For 16 films that contain copper I calculated the surface energy and density of states near the Fermi level with PBEsol, using Quantum ESPRESSO. The results are in the table.

```
crystal         crystal structure    film  surface energy (J/m²)  DOS within 0.2 eV of the Fermi level (states/eV per atom)
Ni2Cu(100)                 I4/mmm   4.9 Å                   2.47                                                      1.621
Ti4CuAg(110)               P4/mmm   8.2 Å                   2.14                                                      1.445
TiCu(11-20)               WC type   6.6 Å                   1.85                                                      1.223
CuIr2(101)                 I4/mcm   8.8 Å                   1.72                                                      1.103
Hf4CuAg(100)                 C2/m  22.7 Å                   2.84                                                      0.992
CuAgO4(110)                  Imma   8.1 Å                   0.03                                                      0.895
TiNbCu4(110)                 Amm2   5.7 Å                   2.22                                                      0.760
ScInCu2(110)              Heusler   4.5 Å                   1.48                                                      0.653
AlNiCu2(110)                F-43m   6.0 Å                   1.82                                                      0.491
CoCuSi2(100)               Pmn2_1   5.1 Å                   1.97                                                      0.479
AlCu2Ag2(110)                I4mm   6.3 Å                   1.27                                                      0.371
AlInCu(110)                  Fmmm   6.6 Å                   0.97                                                      0.371
Al2Cu(110)           antifluorite  10.1 Å                   1.44                                                      0.336
Cu3Ag(111)             Cu3Au type   4.3 Å                   1.37                                                      0.294
LiCdCu2(10-10)           P6_3/mmc   3.7 Å                   1.34                                                      0.289
InCu3O2(0001)                R-3m   9.8 Å                   0.17                                                      0.055
```

There was a general tendency for a higher surface energy to go with a higher density of states near the Fermi level. One exception was Al2Cu(110): its surface energy was higher than that of CuAgO4(110) (1.44 J/m² against 0.03 J/m²), yet its density of states near the Fermi level was lower (0.336 states/eV per atom against 0.895 states/eV per atom).